## Lattice parameter b and lattice parameter a across crystals of space group P2_1 that contain ruthenium

For 9 crystals of space group P2_1 that contain ruthenium, lattice parameter b and lattice parameter a were calculated with PBEsol, using VASP 6.6.1. The results are tabulated below.

| crystal | b (Å) | a (Å) |
|---|---|---|
| Ru2SiPb | 5.06 | 4.88 |
| Al2NiRu | 4.69 | 4.70 |
| Ru2SiGe | 4.76 | 4.76 |
| NiRuGe2 | 4.76 | 4.70 |
| IrRuSi2 | 4.70 | 4.70 |
| PdRuSiGe | 4.75 | 4.78 |
| GaRu2P | 4.77 | 4.72 |
| NiRuSi2 | 4.60 | 4.56 |
| Ru2SiSn | 4.96 | 4.89 |

At the top of the lattice parameter a range is Ru2SiSn with 4.89 Å. At the bottom is NiRuSi2 with 4.56 Å. A larger lattice parameter a generally goes with a larger lattice parameter b, though not in every case.

An exception: PdRuSiGe has a larger lattice parameter a than GaRu2P (4.78 Å, 4.72 Å), while its lattice parameter b of 4.75 Å is smaller than the 4.77 Å of GaRu2P. Averaged over the 3 crystals that contain nickel, lattice parameter a is 4.65 Å. Over the remaining crystals it is 4.79 Å.